Listed here are 6 crystals of space group P3m1 that contain phosphorus together with their density of states near the Fermi level and minimum direct gap, which were computed with PBEsol using VASP 6.6.1. Unlike the other columns, the mean atomic mass is derived from the formula rather than calculated.

```
crystal	DOS within 0.2 eV of the Fermi level (states/eV per atom)	minimum direct gap (eV)	mean atomic mass (u)
InBSbP	0.36	0.476	70
AlBSbP	0.35	1.115	48
AlBPN	0.26	1.256	21
AlB2AsP2	0.23	1.471	31
Al2InSbP2	0.16	0.476	59
GaB2As2P	0.14	1.279	45
```

In general, a larger minimum direct gap goes along with a lower mean atomic mass in this set. This is not without exceptions. AlB2AsP2, whose minimum direct gap of 1.471 eV is larger than that of AlBPN (1.256 eV), has a mean atomic mass of 31 u, which is higher than the 21 u of AlBPN. Similar minimum direct gaps, 1.256 eV for AlBPN and 1.279 eV for GaB2As2P, go here with distinctly different mean atomic masses, 21 u and 45 u. Averaged over the 3 entries that contain antimony, the minimum direct gap is 0.689 eV, compared with 1.335 eV for the rest.